The table below lists the degree of spin polarisation near the Fermi level and net spin moment per atom of 7 crystals that contain iron, which I calculated with LDA in PySCF 2.15.1. I should add that the structures themselves were relaxed earlier with r2SCAN, not with the method used for these values. The mean atomic mass in the table is not a result of the calculations. It follows directly from the formula.

```
crystal            degree of spin polarisation (%)  mean atomic mass (u)  net moment per atom (μB)
Fe2CoPb (F-43m)                               51.3                  94.5                       1.6
Fe2CoGe (F-43m)                                6.3                  60.8                       1.3
GaFe2Co (F-43m)                               43.0                  60.1                       1.4
Sr2HfFeO6 (Fm-3m)                            100.0                  50.6                       0.2
Fe2CoSi (F-43m)                               33.7                  49.7                       1.2
Sr2FeSnO6 (Fm-3m)                             52.7                  44.6                       0.4
Sr2ZrFeO6 (Fm-3m)                             99.9                  41.8                       0.2
```

- If we sort the table by degree of spin polarisation near the Fermi level, Fe2CoGe comes at one end with 6.3 % and Sr2HfFeO6 at the other with 100.0 %.
- As a rough rule, the higher the degree of spin polarisation near the Fermi level, the smaller the net spin moment per atom, with some exceptions.
- Compare Fe2CoPb and Fe2CoGe. The degree of spin polarisation near the Fermi level is 51.3 % for Fe2CoPb and 6.3 % for Fe2CoGe, the net spin moment per atom 1.6 μB and 1.3 μB. Here the crystal with the higher degree of spin polarisation near the Fermi level has the larger net spin moment per atom, contrary to the trend.

Keep in mind that some of these crystals exist only on paper, and calculations like these do not show which of them can be made.